## Table of mean nearest-neighbour distance and surface energy for films with (110) faces

Calculated mean nearest-neighbour distance and surface energy for 15 films with (110) faces. Method: SevenNet-l3i5. Code: SevenNet.

```json
[
  {"crystal": "HfC(110)", "crystal structure": "rock salt", "film": "4.9 Å", "mean nearest-neighbour distance (Å)": 2.24, "surface energy (J/m²)": 3.3},
  {"crystal": "NbC(110)", "crystal structure": "rock salt", "film": "11.0 Å", "mean nearest-neighbour distance (Å)": 2.19, "surface energy (J/m²)": 2.5},
  {"crystal": "TiVMnFe(110)", "crystal structure": "P4mm", "film": "8.1 Å", "mean nearest-neighbour distance (Å)": 2.41, "surface energy (J/m²)": 2.2},
  {"crystal": "Fe4CoPt5(110)", "crystal structure": "P4/mmm", "film": "7.6 Å", "mean nearest-neighbour distance (Å)": 2.49, "surface energy (J/m²)": 2.1},
  {"crystal": "CrAlMo(110)", "crystal structure": "I4mm", "film": "8.8 Å", "mean nearest-neighbour distance (Å)": 2.53, "surface energy (J/m²)": 1.9},
  {"crystal": "TiC(110)", "crystal structure": "zinc blende", "film": "10.0 Å", "mean nearest-neighbour distance (Å)": 2.00, "surface energy (J/m²)": 1.8},
  {"crystal": "CrSi2(110)", "crystal structure": "I4/mmm", "film": "4.3 Å", "mean nearest-neighbour distance (Å)": 2.44, "surface energy (J/m²)": 1.7},
  {"crystal": "FeCu3(110)", "crystal structure": "P4/mmm", "film": "5.4 Å", "mean nearest-neighbour distance (Å)": 2.49, "surface energy (J/m²)": 1.7},
  {"crystal": "AlNi(110)", "crystal structure": "CsCl type", "film": "10.2 Å", "mean nearest-neighbour distance (Å)": 2.47, "surface energy (J/m²)": 1.5},
  {"crystal": "TiTaSi2Ge2(110)", "crystal structure": "F222", "film": "4.2 Å", "mean nearest-neighbour distance (Å)": 2.48, "surface energy (J/m²)": 1.1},
  {"crystal": "Sc3In2N5(110)", "crystal structure": "I4/mmm", "film": "9.1 Å", "mean nearest-neighbour distance (Å)": 2.23, "surface energy (J/m²)": 0.8},
  {"crystal": "Ca2Ge3O8(110)", "crystal structure": "C2/m", "film": "15.4 Å", "mean nearest-neighbour distance (Å)": 1.92, "surface energy (J/m²)": 0.8},
  {"crystal": "SrSe(110)", "crystal structure": "rock salt", "film": "13.2 Å", "mean nearest-neighbour distance (Å)": 3.06, "surface energy (J/m²)": 0.7},
  {"crystal": "PbBi(110)", "crystal structure": "P4/mmm", "film": "4.9 Å", "mean nearest-neighbour distance (Å)": 3.26, "surface energy (J/m²)": 0.1},
  {"crystal": "CsRbGeF6(110)", "crystal structure": "F-43m", "film": "12.7 Å", "mean nearest-neighbour distance (Å)": 2.10, "surface energy (J/m²)": 0.1}
]
```

Mean nearest-neighbour distance shows no clear dependence on surface energy in these rows. For mean nearest-neighbour distance, PbBi(110) is at the top with 3.26 Å and Ca2Ge3O8(110) at the bottom with 1.92 Å.